The table below lists the formation energy, density, bulk modulus and volume per atom of 12 crystals of three elements, calculated with PBEsol in VASP.

```
crystal      structure  formation energy (eV/atom)  density (g/cm³)  bulk modulus (GPa)  volume per atom (Å³)
Hg3PbTe4         P-43m                     −0.0932            7.291                36.8                37.559
CdHg4Te5         I-4m2                     −0.1865            7.462                40.8                34.556
KAg3Cl4          Pm-3m                     −0.7399            4.734                42.8                22.118
LaPb2Bi         P4/mmm                     −0.5298           10.719                55.5                29.523
In3As2P           P3m1                     −0.1903            5.325                59.0                27.297
Y4Bi3As          Pm-3m                     −1.0576            7.634                64.2                28.752
LaSiGe        P6_3/mmc                     −0.6760            6.000                74.8                22.105
Sr6ZrO8          Fm-3m                     −3.0116            4.812                93.0                17.138
YCuAs2          P4/nmm                     −0.8744            6.924                99.8                18.123
NbRhSi    half-Heusler                     −0.6747            7.452               202.9                16.631
Ga2InN3           Immm                     −0.0208            7.788               206.0                10.529
Hf3VN4           Pm-3m                     −1.7488           12.312               280.4                10.830
```

Sorting the table by volume per atom shows the bulk modulus generally decreasing, with some exceptions. For Y4Bi3As and KAg3Cl4 the pattern is reversed: Y4Bi3As has the larger volume per atom (28.752 Å³ vs 22.118 Å³) but the higher bulk modulus (64.2 GPa vs 42.8 GPa). At 37.559 Å³, the volume per atom of Hg3PbTe4 is the largest in the set. At the other end, Ga2InN3 has a volume per atom of 10.529 Å³.